What follows is a table of 7 magnesium-doped crystals together with their distance to the site's neighbours and maximum gap near the Fermi level. The values are not measured but calculated, using rVV10 as implemented in the unnamed plane-wave code.

```
crystal     crystal structure                      defect  mean distance to neighbours (Å)  max. gap near the Fermi level (eV)
HgSe                   P3_221  Mg-doped, cell of 24 atoms                             2.60                                0.58
HfS2                CdI2 type  Mg-doped, cell of 27 atoms                             2.61                                1.07
MoSe2                P6_3/mmc  Mg-doped, cell of 24 atoms                             2.64                                0.34
GeSb2S4                   R3m  Mg-doped, cell of 28 atoms                             2.68                                0.45
Bi2Te2S                  R-3m  Mg-doped, cell of 35 atoms                             2.88                                0.36
Bi4Sb2Te8S               C2/m  Mg-doped, cell of 30 atoms                             2.96                                0.34
GeSb4Te7                P-3m1  Mg-doped, cell of 48 atoms                             3.04                                0.24
```

The distance to the site's neighbours and the maximum gap near the Fermi level tend to run in opposite directions: where the distance to the site's neighbours is larger, the maximum gap near the Fermi level is mostly smaller. A departure from this tendency is seen for Mg-doped Bi2Te2S and Mg-doped MoSe2. Of the two, Mg-doped Bi2Te2S has the larger distance to the site's neighbours, 2.88 Å compared with 2.64 Å, whereas its maximum gap near the Fermi level, 0.36 eV, is larger than the 0.34 eV of Mg-doped MoSe2. With respect to distance to the site's neighbours, Mg-doped HgSe and Mg-doped HfS2 are almost alike, at 2.60 Å and 2.61 Å, yet the maximum gap near the Fermi level is 0.58 eV for the one and 1.07 eV for the other. Averaged over the 3 crystals that contain tellurium, the distance to the site's neighbours comes to 2.96 Å, compared with 2.63 Å for the remainder.